This table gives mean nearest-neighbour distance, surface energy, electron affinity and ionisation energy for 12 films that contain germanium. Calculations done in GPAW 26.7.0 at the PBE level.

```
crystal,crystal structure,film,mean nearest-neighbour distance (Å),surface energy (J/m²),electron affinity (eV),ionisation energy (eV)
In2Ge2O7(110),C2/m,10.6 Å,1.856,0.73,5.85,7.39
K2Ge2CS(11-20),P3m1,7.0 Å,2.436,-0.26,1.28,1.67
HfGeO4(100),Cmmm,6.6 Å,1.905,0.65,6.50,8.05
Ge2BiSbTe5(010),Cm,6.2 Å,2.794,0.08,3.77,4.61
Ag2GeS3(010),Cmc2_1,7.0 Å,2.297,0.18,4.51,5.74
Si6GeC(11-20),P3m1,7.4 Å,2.170,0.69,4.43,4.96
GeSn2C(11-20),P3m1,7.9 Å,2.291,0.35,4.09,4.45
GeSe2(100),Fdd2,9.8 Å,2.372,0.25,4.27,5.45
ZrGeO4(010),P2_1/m,5.6 Å,1.841,0.96,3.56,6.95
Si2GeC(11-20),R3m,3.6 Å,1.949,0.77,4.13,5.01
Li2MgGe2Sn(11-20),R3m,4.5 Å,2.682,0.51,3.53,3.90
Si3GeC2(100),Imm2,9.7 Å,1.963,1.27,4.68,5.23
```

Sorting by electron affinity roughly sorts by ionisation energy too. A larger electron affinity mostly goes with a higher ionisation energy. Compare Si6GeC(11-20) and ZrGeO4(010). Si6GeC(11-20) has the larger electron affinity, 4.43 eV against 3.56 eV. But its ionisation energy is lower, 4.96 eV against 6.95 eV. Electron affinity is almost equal for ZrGeO4(010) and Li2MgGe2Sn(11-20), at 3.56 eV and 3.53 eV. But ionisation energy is 6.95 eV for ZrGeO4(010) and 3.90 eV for Li2MgGe2Sn(11-20). Electron affinity runs from 1.28 eV for K2Ge2CS(11-20) up to 6.50 eV for HfGeO4(100). The 3 crystals that contain oxygen average 5.30 eV in electron affinity. The others average 3.85 eV.